The table lists band gaps for 10 crystals of space group C2/m that contain germanium, calculated with PBE in VASP. Structures were relaxed beforehand with PBEsol. Mean atomic mass comes from the formula, not from the calculations.

| crystal | band gap (eV) | mean atomic mass (u) |
|---|---|---|
| WMoSi2Ge2 | 0.000 | 80 |
| HfGeO4 | 3.514 | 53 |
| Hf3GeO8 | 2.477 | 61 |
| Si3Ge2 | 0.454 | 46 |
| Ge3Sn4 | 0.000 | 99 |
| CaLaPd4Ge4 | 0.000 | 90 |
| TaMnGe4 | 0.000 | 88 |
| W2Si3Ge | 0.000 | 87 |
| SiGe3 | 0.260 | 61 |
| HfGe3O8 | 1.929 | 44 |

For the remaining entries the mean band gap is 0.102 eV, against 2.640 eV for the 3 that contain oxygen. Crystals with a larger band gap mostly have a lower mean atomic mass. HfGeO4 and HfGe3O8 go against this: HfGeO4 has the larger band gap (3.514 eV against 1.929 eV), yet its mean atomic mass is higher, 53 u against 44 u. Likewise, Hf3GeO8 has a larger band gap than Si3Ge2, with 2.477 eV against 0.454 eV, but a higher mean atomic mass, with 61 u against 46 u.